Listed here are 6 crystals of space group Cm with their band gaps, calculated with G0W0@PBEsol in VASP 6.6.1. We took the structures from earlier relaxations with r2SCAN+D3(BJ). The mean atomic mass needs no calculation. It follows from the formula.

```
crystal     band gap (eV)  mean atomic mass (u)
AlB4As2N3           1.145                 26.21
Be2Br3Cl            7.838                 48.86
Zr3TiSe4S4          1.027                 63.81
BiSb2AsS6           1.256                 71.98
AlInSe2             2.242                 74.94
WMoTe2S2            1.146                 99.85
```

Be2Br3Cl has the largest band gap, at 7.838 eV, and Zr3TiSe4S4 the smallest, at 1.027 eV. The band gap shows no clear trend with the mean atomic mass. Crystals that contain sulfur (3 of them) have a mean band gap of 1.143 eV, compared with 3.742 eV for the others.